Survey of maximum atomic spin moment, density of states near the Fermi level and degree of spin polarisation near the Fermi level across crystals that contain manganese

We consider 10 crystals that contain manganese. Their maximum atomic spin moment, density of states near the Fermi level and degree of spin polarisation near the Fermi level were computed in CP2K 2026.2 at the PBE level and are listed below. A prior relaxation with PBEsol provided the crystal structures. The mean atomic mass depends only on the formula. It is therefore not an outcome of the calculations.

```
crystal       structure  max. spin moment of an atom (μB)  DOS within 0.2 eV of the Fermi level (states/eV per atom)  degree of spin polarisation (%)  mean atomic mass (u)
MnAl5Co2NiPt         Pm                             1.409                                                      0.465                                9                    56
MnGa2SiO6         P-6m2                             4.329                                                      0.134                                3                    32
MnAlIn             Fmmm                             2.252                                                      0.578                               18                    66
BaNbMnSb2         I-4m2                             3.620                                                      0.563                               28                   106
MnFeB8             P2/m                             0.642                                                      0.184                               12                    20
MnAl2Ir          P4/mmm                             1.875                                                      0.497                               71                    75
NbMn2RuO6            R3                             4.613                                                      0.357                              100                    40
BaMn2P2          I4/mmm                             1.695                                                      0.576                               33                    62
MnCdBi2          P4/nmm                             3.862                                                      0.643                               34                   146
MnGa2GeO6         P-6m2                             4.319                                                      0.101                               33                    36
```

- On the whole, the density of states near the Fermi level is higher where the mean atomic mass is higher. This is a tendency, not a law.
- BaNbMnSb2 is an exception. Its mean atomic mass is higher than that of MnAlIn (106 u against 66 u). Yet its density of states near the Fermi level, 0.563 states/eV per atom, is lower than that of MnAlIn, 0.578 states/eV per atom.
- Consider the 3 crystals that contain oxygen. Their mean density of states near the Fermi level is 0.197 states/eV per atom. The remaining crystals average 0.501 states/eV per atom.
- The density of states near the Fermi level reaches its maximum for MnCdBi2 and its minimum for MnGa2GeO6. The two values are 0.643 states/eV per atom and 0.101 states/eV per atom.

Whether all of these crystals can be made is not shown by such calculations. Some of them are purely theoretical.